## Density, volume per atom and formation energy across a set of crystals that contain phosphorus

The table below lists the density, volume per atom and formation energy of 10 crystals that contain phosphorus, which I calculated with PBEsol in Quantum ESPRESSO. The mean atomic mass did not need a calculation and simply followed from the chemical formula.

```
crystal	structure	mean atomic mass (u)	density (g/cm³)	volume per atom (Å³)	formation energy (eV/atom)
AlGa4As3P2	R3m	59.3	4.542	21.663	-0.37
Ga3Bi2P	I-4m2	109.7	6.635	27.450	-0.01
In6SbAs2P3	P3m1	87.8	5.241	27.813	-0.15
TaNb2P3	Fdd2	76.6	8.209	15.498	-1.09
Al5BP3N3	Cm	23.4	2.810	13.822	-0.53
Al2AsP	Pmn2_1	40.0	3.070	21.618	-0.50
Ga3As2P	Imm2	65.0	4.966	21.732	-0.34
GaTlAsP	I-4m2	95.0	6.365	24.784	-0.05
AlGa2InP4	P3m1	50.6	3.925	21.425	-0.37
MgGeP2	P3m1	39.7	2.950	22.361	-0.14
```

TaNb2P3 had the highest density in the table (8.209 g/cm³), and Al5BP3N3 had the lowest density (2.810 g/cm³). There was a general tendency for a higher mean atomic mass to go with a higher density. GaTlAsP and TaNb2P3 did not fit this. The mean atomic mass of GaTlAsP was higher (95.0 u against 76.6 u), but its density was lower, 6.365 g/cm³ against 8.209 g/cm³. Although the atoms of GaTlAsP were heavier on average, its density was lower than that of TaNb2P3. The volume per atom explained this: 24.784 Å³ for GaTlAsP compared with 15.498 Å³ for TaNb2P3. Since density is mass over that volume, the extra room outweighed the heavier atoms. I split the table into the 4 crystals that contain aluminium and the remainder. The mean density was 3.587 g/cm³ for the first group and 5.728 g/cm³ for the second.